For 9 crystals of four elements, the band gap and effective electron mass were calculated with PBEsol using Quantum ESPRESSO, and the results are collected in the table below.

| crystal | band gap (eV) | electron mass (mₑ) |
|---|---|---|
| Y2ScAlO6 (R-3) | 4.4 | 0.842 |
| Al2GaB5N8 (Pm) | 3.9 | 0.517 |
| Zr2HfSnO8 (P-1) | 2.6 | 0.546 |
| KLaTi2O6 (Pmm2) | 1.9 | 0.602 |
| WSiSn2O8 (R3m) | 1.7 | 0.668 |
| YScAl4N6 (Pm) | 1.2 | 0.327 |
| AlGa4As4P (Imm2) | 0.9 | 0.058 |
| AlGa2In2N5 (Imm2) | 0.9 | 0.117 |
| Mg4SbNCl2 (I-4m2) | 0.5 | 0.175 |

On the whole, the effective electron mass tends to rise with the band gap. Compare Al2GaB5N8 with WSiSn2O8: the former has the larger band gap, at 3.9 eV against 1.7 eV, but its effective electron mass of 0.517 mₑ is smaller than the 0.668 mₑ of WSiSn2O8. Averaged over the 4 crystals that contain oxygen, the band gap is 2.6 eV. The remaining crystals average 1.5 eV.